For 13 crystals of four elements, the band gap and maximum atomic spin moment were calculated with PBE+U, using VASP 6.6.1, and are collected in the table below. The geometry of each crystal was taken from a previous relaxation with PBEsol. The mean atomic mass in the table is fixed by the formula of each crystal, so no calculation is needed for it.

| crystal | mean atomic mass (u) | band gap (eV) | max. spin moment of an atom (μB) |
|---|---|---|---|
| ZrTiNb2O8 (Pm) | 37.7 | 0.00 | 0.72 |
| Cu2SeSO8 (Amm2) | 30.5 | 0.34 | 0.76 |
| Li4NbCu3O8 (C2/m) | 27.5 | 0.00 | 0.80 |
| Ti2AlGaO6 (R3) | 28.8 | 0.00 | 0.94 |
| TiNbV2O8 (Pmmm) | 30.9 | 0.00 | 1.50 |
| NiSnBi2O6 (R3) | 69.1 | 2.57 | 1.77 |
| NiSiBi2O6 (R3) | 60.1 | 2.82 | 1.78 |
| Ti2VWO8 (Cm) | 38.2 | 0.00 | 1.84 |
| LaYCo2O6 (P-3m1) | 44.2 | 0.00 | 3.04 |
| FeCu2SiTe4 (Fmm2) | 90.2 | 0.35 | 3.53 |
| AlFeBi2O6 (R3) | 59.7 | 2.15 | 4.35 |
| La2AlFeO6 (C2/m) | 45.7 | 2.76 | 4.37 |
| Gd2GaAu2Sb (P-6m2) | 150.0 | 0.00 | 6.95 |

The largest maximum atomic spin moment belongs to Gd2GaAu2Sb, at 6.95 μB. The smallest maximum atomic spin moment belongs to ZrTiNb2O8, at 0.72 μB. On the whole, the maximum atomic spin moment and the mean atomic mass rise together: where the maximum atomic spin moment is larger, the mean atomic mass is mostly higher too.

An exception can be seen in Ti2AlGaO6 and ZrTiNb2O8. With a maximum atomic spin moment of 0.94 μB against 0.72 μB, Ti2AlGaO6 has the larger maximum atomic spin moment, and still its mean atomic mass is lower: 28.8 u against 37.7 u for ZrTiNb2O8. Averaged over the 3 crystals that contain iron, the maximum atomic spin moment comes to 4.08 μB, compared with 2.01 μB for the rest.